Elastic constant C33, transverse speed of sound and density of crystals of space group P3m1 that contain tellurium from calculation

Calculations with PET-MAD-S 1.6 in UPET provided the elastic constant C33, transverse speed of sound and density of the 16 crystals of space group P3m1 that contain tellurium listed here.

| crystal | C33 (GPa) | transverse speed of sound (km/s) | density (g/cm³) |
|---|---|---|---|
| Mg6TeSe3S2 | 74 | 2.40 | 3.04 |
| Mg2Zn2TeSe3 | 96 | 2.16 | 4.33 |
| Mg2CdTe2Se | 70 | 1.84 | 4.33 |
| Mg5HgTe4Se2 | 65 | 1.74 | 4.36 |
| MgBeCd2Te4 | 82 | 1.71 | 5.04 |
| Cd4TeSe2S | 76 | 1.69 | 5.42 |
| Cd4Te2SeS | 72 | 1.64 | 5.47 |
| Ge8Sn4Te8SeS3 | 25 | 1.89 | 5.64 |
| ZnCdTe2 | 80 | 1.57 | 5.66 |
| MgZnHgTe3 | 74 | 1.66 | 5.73 |
| Cd2HgTe2S | 73 | 1.48 | 6.18 |
| Cd2HgTe2Se | 67 | 1.37 | 6.32 |
| ZnCdHgTe3 | 75 | 1.60 | 6.38 |
| Cd3Hg3Te4Se2 | 69 | 1.39 | 6.68 |
| HgZnTe2 | 85 | 1.43 | 6.78 |
| Hg4TeS3 | 83 | 1.34 | 7.52 |

The density and the transverse speed of sound tend to run in opposite directions: a higher density usually comes with a lower transverse speed of sound. The tendency fails for Ge8Sn4Te8SeS3 and MgBeCd2Te4. Although Ge8Sn4Te8SeS3 has the higher density, 5.64 g/cm³ against 5.04 g/cm³, its transverse speed of sound of 1.89 km/s is higher than the 1.71 km/s of MgBeCd2Te4. In this set, Mg6TeSe3S2 has the lowest density, 3.04 g/cm³, and Hg4TeS3 the highest, 7.52 g/cm³. Averaged over the 6 crystals that contain magnesium, the density is 4.47 g/cm³, compared with 6.21 g/cm³ for the rest.